### Volume per atom and formation energy calculated for crystals of space group I4mm

In this example, 6 crystals of space group I4mm are compared. Their volume per atom and formation energy were calculated with PET-OMat-S+D3(BJ), using UPET 0.3.1. The mean atomic mass in the table is not a result of the calculations. It follows directly from the formula.

```
crystal	volume per atom (Å³)	formation energy (eV/atom)	mean atomic mass (u)
YSc3InN5	12.219	-1.581	41
Zr3HfSi4S4	16.450	-1.381	58
Cs5Sr2Bi2Sb	49.355	-0.546	138
Sc3Al3InN7	10.337	-1.375	31
ZrHf3Si4S4	16.258	-1.341	72
Cs5Sr2BiSb2	48.569	-0.560	129
```

In general, the formation energy tends to be higher where the mean atomic mass is higher. This is a tendency, not a strict rule. Not all crystals follow the trend, as YSc3InN5 and Sc3Al3InN7 show. The mean atomic mass is higher for YSc3InN5 (41 u versus 31 u), but the formation energy of YSc3InN5, -1.581 eV/atom, is lower than that of Sc3Al3InN7, -1.375 eV/atom.